So far, 11 crystals of three elements have been calculated with PET-OMAD-S in UPET 0.3.1, and their formation energy, minimum optical phonon frequency, elastic constant C13 and elastic constant C11 are listed in the table.

```
crystal            formation energy (eV/atom)  min. optical phonon at Γ (cm⁻¹)  C13 (GPa)  C11 (GPa)
TaNb2N3 (R32)                           −1.36                            227.0        158        528
VWSi4 (P4/mmm)                          −0.49                            172.7         93        330
WMoSi4 (P4/mmm)                         −0.52                            150.2         97        382
Hf3Cu4As2 (P-62m)                       −0.52                             82.3        125        201
AlIn6N7 (I-4m2)                         −0.19                             59.9        118        231
GaIn5As6 (P31m)                         −0.21                             40.1         30         90
In4SbAs3 (P3m1)                         −0.15                             29.6         30         79
Ga4SiSn3 (I-42m)                         0.08                             24.7         36         86
AuBS2 (I-42d)                           −0.14                             19.6         88         21
CdHg4S5 (R3m)                           −0.28                             17.8         45         79
Zn3Pt3Sn2 (R3m)                         −0.20                             16.8         65         74
```

In general, the formation energy is lower where the elastic constant C11 is higher, with some exceptions. The trend does not hold for AlIn6N7 and CdHg4S5. Although AlIn6N7 has the higher elastic constant C11 (231 GPa against 79 GPa), its formation energy is higher: −0.19 eV/atom against −0.28 eV/atom.

In the comparison of Ga4SiSn3 with Zn3Pt3Sn2, we found a further exception. Here Ga4SiSn3 has the higher elastic constant C11 (86 GPa versus 74 GPa for Zn3Pt3Sn2), and still its formation energy is higher (0.08 eV/atom versus −0.20 eV/atom). Among these crystals, Ga4SiSn3 has the highest formation energy (0.08 eV/atom) and TaNb2N3 the lowest (−1.36 eV/atom).